Below are densities of states near the Fermi level of 8 crystals that contain germanium. None of the values is measured. They were computed in SIESTA with LDA. Before these calculations, each structure was relaxed with r2SCAN. The formula determines the mean atomic mass. No calculation was involved.

```
crystal    structure  DOS within 0.2 eV of the Fermi level (states/eV per atom)  mean atomic mass (u)
ZnGeN2          Ima2                                                        0.0                 41.51
Ge3C2           Imm2                                                        0.1                 48.38
Ni2SiGe       Pmc2_1                                                        0.3                 54.53
BaMg2Ge2      I4/mmm                                                        0.3                 66.24
ZrSiGe          F222                                                        0.3                 63.98
Hf2Ge         I4/mcm                                                        0.4                143.20
SrPd2GeAs       I4mm                                                        0.5                 89.60
V3Ge           Pm-3n                                                        1.6                 56.36
```

Sorting by density of states near the Fermi level roughly sorts by mean atomic mass too. The crystals with a higher density of states near the Fermi level mostly show a higher mean atomic mass. Not every pair fits. For V3Ge, the density of states near the Fermi level is 1.6 states/eV per atom, higher than the 0.3 states/eV per atom of BaMg2Ge2. Its mean atomic mass of 56.36 u is lower than the 66.24 u of BaMg2Ge2. The highest density of states near the Fermi level belongs to V3Ge, at 1.6 states/eV per atom. The lowest belongs to ZnGeN2, at 0.0 states/eV per atom.